**Computed change in volume per atom, substitution energy and distance to the site's neighbours for tellurium-doped crystals**

For 12 tellurium-doped crystals, we calculated the change in volume per atom, substitution energy and distance to the site's neighbours with MACE-MPA-0+D3(BJ), using MACE 0.3.16. The results are collected in the table below.

```
crystal	crystal structure	defect	change in volume (%)	substitution energy (eV)	mean distance to neighbours (Å)
Al2In2AsP3	Pm	Te-doped, cell of 32 atoms	0.969	0.30	2.76
Ga4SnSb2Se	I-42m	Te-doped, cell of 32 atoms	0.355	-0.37	2.74
As5P	Aem2	Te-doped, cell of 36 atoms	1.438	0.07	2.70
HfSnSe4	P-3m1	Te-doped, cell of 24 atoms	1.221	0.81	2.89
Mg3SeS2	P-3m1	Te-doped, cell of 24 atoms	2.362	1.59	2.76
SrTiO3	I4/mcm	Te-doped, cell of 40 atoms	2.311	7.26	2.08
Ga4As3P	P-43m	Te-doped, cell of 32 atoms	2.225	0.28	2.69
Zn2HgSeS2	P3m1	Te-doped, cell of 36 atoms	-0.012	0.43	2.84
As2S3	P2_1/c	Te-doped, cell of 40 atoms	1.891	0.58	2.66
Cd3SeS2	C2	Te-doped, cell of 24 atoms	2.735	0.64	3.14
CdHgI2Br2	P-4m2	Te-doped, cell of 24 atoms	1.926	1.77	2.77
Sb4Se3S3	Pm	Te-doped, cell of 40 atoms	1.037	0.46	2.93
```

The distance to the site's neighbours ranges from 2.08 Å for Te-doped SrTiO3 to 3.14 Å for Te-doped Cd3SeS2. For these crystals, knowing the change in volume per atom says little about the distance to the site's neighbours. Taking only the 6 crystals that contain selenium, the mean distance to the site's neighbours comes to 2.88 Å. Over all other entries it is 2.61 Å. The defects are neutral, and their energies are given for atoms exchanged with the pure elements.